The table lists the outward shift of the neighbours and maximum shift of a host atom of 12 strontium vacancies, which we calculate with r2SCAN in the unnamed code.

| crystal | crystal structure | defect | mean outward shift of neighbours (Å) | max. shift of a host atom (Å) |
|---|---|---|---|---|
| SrSe | rock salt | Sr vacancy, cell of 31 atoms | 0.08 | 0.1 |
| Sr3NbAl2O9 | P-3m1 | Sr vacancy (site 2 of 2), cell of 44 atoms | 0.06 | 0.1 |
| SrCd2Sb2 | P-3m1 | Sr vacancy, cell of 44 atoms | −0.07 | 0.1 |
| SrAlGeH | P3m1 | Sr vacancy, cell of 35 atoms | 0.01 | 0.1 |
| SrAl2 | cubic Laves | Sr vacancy, cell of 47 atoms | −0.02 | 0.2 |
| Sr3Ir2O7 | Ccce | Sr vacancy (8-fold site), cell of 47 atoms | 0.09 | 0.2 |
| Sr2Fe2Se2OF2 | I4/mmm | Sr vacancy, cell of 35 atoms | 0.23 | 0.2 |
| SrZnSbF | P4/nmm | Sr vacancy, cell of 31 atoms | 0.27 | 0.3 |
| Sr2ZnMoO6 | I4/m | Sr vacancy, cell of 29 atoms | 0.06 | 0.3 |
| Sr2As | I4/mmm | Sr vacancy (9-fold site), cell of 29 atoms | 0.12 | 0.3 |
| Sr6GaN5 | P6_3/mcm | Sr vacancy, cell of 23 atoms | 0.18 | 0.4 |
| SrAlGe | P-6m2 | Sr vacancy, cell of 23 atoms | −0.15 | 0.5 |

The outward shift of the neighbours is largest for the Sr vacancy in SrZnSbF, at 0.27 Å, and smallest for the Sr vacancy in SrAlGe, at −0.15 Å. No clear tendency connects maximum shift of a host atom and outward shift of the neighbours in the table. The 4 crystals that contain aluminium have a mean outward shift of the neighbours of −0.02 Å, the others one of 0.12 Å.